Summary of minimum direct gaps for crystals of three elements

Listed below are 7 crystals of three elements together with their minimum direct gaps. These values were obtained from HSE06@PBE calculations in GPAW. The crystal structures used here had previously been relaxed with PBE+D3(BJ). Unlike the other columns, the mean atomic mass derives from the chemical formula alone.

```
crystal          minimum direct gap (eV)  mean atomic mass (u)
Mo2TeS3 (P-3m1)                    1.814                 69.28
PdPtCl4 (Pc)                       2.349                 73.88
In2PBr (Pmn2_1)                    1.420                 85.13
MgZnO2 (Pmma)                      4.028                 30.42
SrCaF4 (P4/nmm)                    7.618                 33.95
SiPbN2 (P3m1)                      1.904                 65.82
Sn3Se4S2 (R3)                      1.544                 81.79
```

Of the crystals in the table, SrCaF4 has the largest minimum direct gap, at 7.618 eV, and In2PBr has the smallest, at 1.420 eV. The data indicate that minimum direct gap and mean atomic mass tend to move in opposite directions. A larger minimum direct gap is mostly accompanied by a lower mean atomic mass. One exception is PdPtCl4, compared with Mo2TeS3. Although the minimum direct gap of PdPtCl4 is larger (2.349 eV against 1.814 eV), its mean atomic mass (73.88 u) is higher than that of Mo2TeS3 (69.28 u).